### Crystals of two elements and their calculated volume per atom and formation energy

The volume per atom and formation energy of the 10 crystals of two elements in the following table are calculated values, obtained with r2SCAN as implemented in VASP 6.6.1. The mean atomic mass is fixed by the formula of each crystal and is therefore not a calculated quantity.

```
crystal              volume per atom (Å³)  formation energy (eV/atom)  mean atomic mass (u)
Au3Pb (Cu3Au type)                   20.4                        0.07                 199.5
NbNi (Pmma)                          14.0                       -0.13                  75.8
LiAl2 (fluorite)                     17.6                        0.23                  20.3
NbCr2 (cubic Laves)                  13.7                        0.16                  65.6
Mo3Sb7 (Im-3m)                       22.3                        0.00                 114.0
Nb15Al (Pm-3m)                       17.9                       -0.05                  88.8
In7Pd3 (Im-3m)                       21.5                       -0.45                 112.3
Bi2S3 (R-3m)                         24.5                        0.30                 102.8
LaMg2 (Immm)                         27.8                       -0.08                  62.5
CaAl6 (Pm-3m)                        32.6                        0.43                  28.9
```

Of all the crystals in the table, CaAl6 shows the largest volume per atom (32.6 Å³) and NbCr2 the smallest (13.7 Å³). The volume per atom and the formation energy show no clear relation to each other in this table.